Table of formation energy, density and volume per atom for crystals of space group P6/mmm that contain boron

Here are 8 crystals of space group P6/mmm that contain boron. The columns show formation energy, density and volume per atom. These are calculated values. The method is PET-OMat-S, and the program is UPET. The atomic mass values are not results of the calculations. They follow from the composition in the formula.

```json
[
  {"crystal": "DyIr3B2", "formation energy (eV/atom)": -0.693, "density (g/cm³)": 15.550, "mean atomic mass (u)": 127, "volume per atom (Å³)": 13.54},
  {"crystal": "ZrAg3B2", "formation energy (eV/atom)": 0.560, "density (g/cm³)": 8.229, "mean atomic mass (u)": 73, "volume per atom (Å³)": 14.68},
  {"crystal": "HfB2", "formation energy (eV/atom)": -1.001, "density (g/cm³)": 11.129, "mean atomic mass (u)": 67, "volume per atom (Å³)": 9.95},
  {"crystal": "YCo4B", "formation energy (eV/atom)": -0.291, "density (g/cm³)": 7.566, "mean atomic mass (u)": 56, "volume per atom (Å³)": 12.27},
  {"crystal": "ScNi3B2", "formation energy (eV/atom)": -0.499, "density (g/cm³)": 6.426, "mean atomic mass (u)": 40, "volume per atom (Å³)": 10.45},
  {"crystal": "ZrB2", "formation energy (eV/atom)": -0.995, "density (g/cm³)": 6.065, "mean atomic mass (u)": 38, "volume per atom (Å³)": 10.30},
  {"crystal": "ZrTi3B8", "formation energy (eV/atom)": -0.998, "density (g/cm³)": 4.919, "mean atomic mass (u)": 27, "volume per atom (Å³)": 9.04},
  {"crystal": "ScB2", "formation energy (eV/atom)": -0.829, "density (g/cm³)": 3.663, "mean atomic mass (u)": 22, "volume per atom (Å³)": 10.06}
]
```

The density and the mean atomic mass tend to rise together. A higher density usually comes with a higher mean atomic mass. Some crystals may not follow. An exception is HfB2 compared with ZrAg3B2. Its density is higher: 11.129 g/cm³ versus 8.229 g/cm³. Its mean atomic mass is lower: 67 u versus 73 u. The atoms of ZrAg3B2 are heavier than those of HfB2. Still, ZrAg3B2 is less dense. Its volume per atom is 14.68 Å³. For HfB2 it is 9.95 Å³. Density is mean atomic mass divided by volume per atom. So this difference in volume explains the result. DyIr3B2 has the highest density in the table, at 15.550 g/cm³. ScB2 has the lowest, at 3.663 g/cm³.